Surface energy and mean nearest-neighbour distance of films with (010) faces that contain nitrogen

Listed below are 20 films with (010) faces that contain nitrogen, each with its surface energy and mean nearest-neighbour distance, all calculated with MACE-MPA-0 as implemented in MACE 0.3.16.

```
crystal          crystal structure    film  surface energy (J/m²)  mean nearest-neighbour distance (Å)
Al2AsN(010)                     Cm   8.9 Å                   0.53                                2.031
Y2Sc3N5(010)                  Immm   9.3 Å                   1.17                                2.239
Ti3CN2(010)                   Immm   8.5 Å                   1.67                                2.067
Ta2NbN3(010)                  Amm2   7.3 Å                   2.58                                2.136
Ga3InN4(010)                    Cm   5.0 Å                   1.44                                1.921
TaNO(010)                   P2_1/c  10.1 Å                   2.50                                1.985
ZrSiN2O(010)                    Cc   5.7 Å                   1.37                                1.722
Ta2Nb2CN3(010)                C2/m   4.5 Å                   2.38                                2.074
Al3InN4(010)                    Cm   4.8 Å                   1.81                                1.872
Al2GaIn3N6(010)                 Cm  14.9 Å                   1.30                                1.947
Ga2InN3(010)                  Imm2  10.0 Å                   1.46                                1.955
ZrHf4N5(010)                  Immm   4.5 Å                   1.34                                2.155
Ta2VCN2(010)                  Amm2   8.9 Å                   2.65                                1.973
GeSnN2(010)                   Ima2   3.9 Å                   0.78                                1.883
Si2GeN4(010)                P2_1/m   4.5 Å                   2.26                                1.701
ZnGeN2(010)                 P2_1/c   6.4 Å                   1.28                                1.863
HfTiCrN3(010)                 Imm2   4.3 Å                   1.25                                2.083
Ga3AsPN(010)                    Cm   7.3 Å                   0.52                                2.080
ScGaN2(010)                   Pmmn   9.0 Å                   0.89                                2.132
Sc5GaN6(010)                  C2/m   9.4 Å                   2.35                                2.087
```

Within this set, the highest surface energy belongs to Ta2VCN2(010) (2.65 J/m²), while the lowest surface energy is found for Ga3AsPN(010) (0.52 J/m²). The table offers no clear connection between the surface energy of a crystal and its mean nearest-neighbour distance. The 4 crystals that contain tantalum have a mean surface energy of 2.53 J/m², compared with 1.34 J/m² for the remainder.